**Calculated lattice parameter a and effective hole mass of crystals of space group P3m1 that contain sulfur**

The table lists the lattice parameter a and effective hole mass of 6 crystals of space group P3m1 that contain sulfur. All values were calculated with WC in SIESTA.

\begin{tabular}{lrr}
\hline
crystal & a (Å) & hole mass (mₑ) \\
\hline
NaLiS2 & 4.2593 & 1.268 \\
Cd8Se3S5 & 4.1694 & 0.327 \\
Mg3HgSeS3 & 4.1338 & 0.412 \\
Zn3CdSeS3 & 3.9144 & 0.380 \\
Zn8Se3S5 & 3.8537 & 0.411 \\
Be3HgSeS3 & 3.6025 & 0.631 \\
\hline
\end{tabular}

At one end of the lattice parameter a column stands NaLiS2 with 4.2593 Å. At the other end stands Be3HgSeS3 with 3.6025 Å. Knowing the lattice parameter a of a crystal here says little about its effective hole mass.